The table lists the density, transverse speed of sound and Young's modulus of 9 crystals of four elements, calculated with SevenNet-l3i5 in SevenNet 0.13.0.

| crystal | density (g/cm³) | transverse speed of sound (km/s) | Young's modulus (GPa) |
|---|---|---|---|
| Zn6Al3GaO12 (Cm) | 5.009 | 3.133 | 134.12 |
| Ca2ZrSnO6 (Pm) | 4.493 | 3.109 | 115.80 |
| SrCaSn2O6 (Fm-3m) | 5.601 | 3.935 | 217.35 |
| ZrHf2SnO8 (Pm) | 7.986 | 2.721 | 155.53 |
| AlGaCu2O4 (Imm2) | 5.547 | 3.353 | 165.40 |
| In2CdTe2Se2 (C2) | 5.260 | 1.500 | 30.04 |
| Sr2SiGeO6 (Pmma) | 5.737 | 4.470 | 283.91 |
| Ti2Ni2SiGe (Pmn2_1) | 6.371 | 3.085 | 161.71 |
| Zr2HfTiN4 (I-4m2) | 8.365 | 3.916 | 330.32 |

Crystals with a higher Young's modulus mostly had a higher density as well. SrCaSn2O6 and ZrHf2SnO8 went against this tendency. SrCaSn2O6 had the higher Young's modulus (217.35 GPa against 155.53 GPa), yet its density (5.601 g/cm³) was lower than that of ZrHf2SnO8 (7.986 g/cm³). Averaged over the 3 crystals that contain zirconium, the density was 6.948 g/cm³, against 5.588 g/cm³ for the rest.